We calculate the density of states near the Fermi level, substitution energy and change in volume per atom of 6 point defects in crystals that contain chromium with r2SCAN, using VASP 6.6.1, and collect the results in the table below.

```
crystal,crystal structure,defect,DOS within 0.4 eV of the Fermi level (states/eV per atom),substitution energy (eV),change in volume (%)
TiCr2,cubic Laves,"Mo-doped, cell of 24 atoms",0.6,0.069,1.8
Cr3Ir,Pm-3n,"Pt-doped, cell of 32 atoms",1.3,0.290,0.2
CrMo3CN3,P3m1,"O-doped, cell of 32 atoms",0.5,-1.667,0.1
TaCr2,cubic Laves,"Mn-doped, cell of 24 atoms",1.0,0.085,-0.3
CrO2,P4_2/mnm,"Al-doped, cell of 24 atoms",0.3,-1.534,-1.0
Cr2HgS4,spinel,"Ga-doped, cell of 28 atoms",0.2,-0.748,-1.5
```

Crystals with a higher substitution energy mostly have a higher density of states near the Fermi level as well. A case that does not fit is the comparison of Ga-doped Cr2HgS4 (substitution energy -0.748 eV, density of states near the Fermi level 0.2 states/eV per atom) with O-doped CrMo3CN3 (substitution energy -1.667 eV, density of states near the Fermi level 0.5 states/eV per atom), where the higher substitution energy is accompanied by a lower density of states near the Fermi level.

The protocol considers neutral defects only and references their energies to the pure elements for the exchanged atoms.